Calculated band gap, volume per atom and density for crystals that contain sodium

Each row is one of 9 crystals that contain sodium. The columns hold the band gap, volume per atom and density. We calculated them in VASP with LDA.

```
crystal            structure  band gap (eV)  volume per atom (Å³)  density (g/cm³)
NaLi3O2                Pn-3m            4.2                 9.452             2.22
NaNbO3                   R-3            3.9                12.451             4.37
Na2TaNbO6               Amm2            3.7                15.939             4.33
NaLi3S2                Fd-3m            3.2                15.889             1.88
NaCdCl3     cubic perovskite            1.7                25.962             3.09
NaLiZn3Te4             P-43m            1.0                27.157             5.00
NaNbSe2             P6_3/mmc            0.5                19.399             5.86
NaSmS2                  R-3m            0.0                22.042             4.47
NaAgO                 P4/nmm            0.0                13.813             5.88
```

The mean band gap is 3.0 eV for the 4 crystals that contain oxygen. It is 1.3 eV for all the others. The density and the band gap mostly move in opposite directions here. Where the density is higher, the band gap is usually smaller. Compare NaNbO3 with NaLi3S2. The density is 4.37 g/cm³ for NaNbO3 and 1.88 g/cm³ for NaLi3S2. By the tendency, you would expect the opposite of what we find: the band gap of NaNbO3 is larger, 3.9 eV against 3.2 eV.

Volumes from LDA are usually a little smaller than measured ones. The densities are therefore slightly too high.